## Computed Debye temperature, density and longitudinal speed of sound for crystals of space group P-4m2

The table lists the Debye temperature, density and longitudinal speed of sound of 10 crystals of space group P-4m2, calculated with PET-OMAD-S in UPET.

| crystal | elastic Debye temperature (K) | density (g/cm³) | longitudinal speed of sound (km/s) |
|---|---|---|---|
| MgZnS2 | 332.91 | 3.1 | 5.588 |
| Si3Sn | 363.12 | 3.6 | 5.708 |
| MgZnSe2 | 245.40 | 4.2 | 4.304 |
| MgZnO2 | 460.67 | 4.3 | 6.588 |
| AlInAs2 | 277.68 | 4.8 | 4.549 |
| In3CuSb2S2 | 209.07 | 5.5 | 3.780 |
| MgHgTe2 | 125.36 | 5.9 | 2.859 |
| CuAgI2 | 135.29 | 5.9 | 2.960 |
| GePb4C3 | 218.72 | 9.2 | 3.459 |
| TaNbRu2Sb2 | 300.22 | 10.4 | 4.981 |

The Debye temperature mostly rose with the longitudinal speed of sound across the table. An exception appeared between In3CuSb2S2 and GePb4C3. The longitudinal speed of sound was 3.780 km/s for In3CuSb2S2 and 3.459 km/s for GePb4C3, but the Debye temperature was 209.07 K and 218.72 K, so the Debye temperature of In3CuSb2S2 was lower.